## Lattice parameter b, electronic permittivity, density and Debye temperature of crystals of space group C2/m that contain oxygen

Values for lattice parameter b, electronic permittivity, density and Debye temperature of 6 crystals of space group C2/m that contain oxygen come from PBEsol calculations run in the unnamed code.

```
crystal    b (Å)  electronic relative permittivity  density (g/cm³)  elastic Debye temperature (K)
Lu2ScAlO6   5.35                               4.5            7.830                            456
La2ScAlO6   5.50                               5.0            6.225                            543
Pb2TeO5     5.84                               5.1            7.466                            173
ScAlIn2O6   5.46                               5.0            6.003                            575
Y2ScAlO6    5.37                               4.5            5.142                            576
ThZr2O6     3.93                               4.5            6.521                            403
```

Y2ScAlO6 has the highest Debye temperature (576 K), Pb2TeO5 the lowest (173 K). Crystals with a higher density mostly have a lower Debye temperature. Lu2ScAlO6 breaks the pattern relative to Pb2TeO5, with a higher density (7.830 g/cm³ vs 7.466 g/cm³) but a higher Debye temperature (456 K vs 173 K).